# Calculated ionisation energy, electron affinity and band gap of films that contain oxygen

Table 1 lists the ionisation energy, electron affinity and band gap of 10 films that contain oxygen. I calculated all values with LDA in GPAW 26.7.0. For the geometries, I used structures relaxed beforehand with a different method, PBEsol.

| crystal | crystal structure | film | ionisation energy (eV) | electron affinity (eV) | band gap (eV) |
|---|---|---|---|---|---|
| NaLaO2(001) | I4_1/amd | 14.2 Å | 3.520 | 1.4 | 2.1 |
| TiGe2O6(001) | C2 | 11.6 Å | 8.623 | 5.1 | 3.5 |
| SnO2(100) | P4_2/mnm | 4.8 Å | 8.121 | 6.4 | 1.7 |
| LiGaO2(100) | Pna2_1 | 13.5 Å | 6.035 | 4.1 | 1.9 |
| Mg4CdO5(10-10) | – | 14 Å, Cd at the surface | 5.834 | 4.4 | 1.4 |
| MgBeO2(11-20) | P3m1 | 4.5 Å | 5.775 | 2.5 | 3.2 |
| CdO(11-20) | wurtzite | 5.5 Å | 6.172 | 5.3 | 0.8 |
| GeO2(001) | rutile | 4.3 Å | 7.199 | 6.6 | 0.6 |
| BaTa2O6(100) | Pbam | 12.2 Å | 6.160 | 3.6 | 2.6 |
| SnSiO4(100) | Pmn2_1 | 7.4 Å | 6.552 | 6.2 | 0.3 |

I find the largest electron affinity for GeO2(001) (6.6 eV) and the smallest electron affinity for NaLaO2(001) (1.4 eV). I observe a general tendency for the electron affinity to be larger in crystals whose ionisation energy is higher, with some exceptions. I find a departure from this tendency in TiGe2O6(001) and GeO2(001). The ionisation energy is 8.623 eV for TiGe2O6(001) and 7.199 eV for GeO2(001), so it is higher for TiGe2O6(001), yet the electron affinity of TiGe2O6(001), 5.1 eV, is smaller than the 6.6 eV of GeO2(001).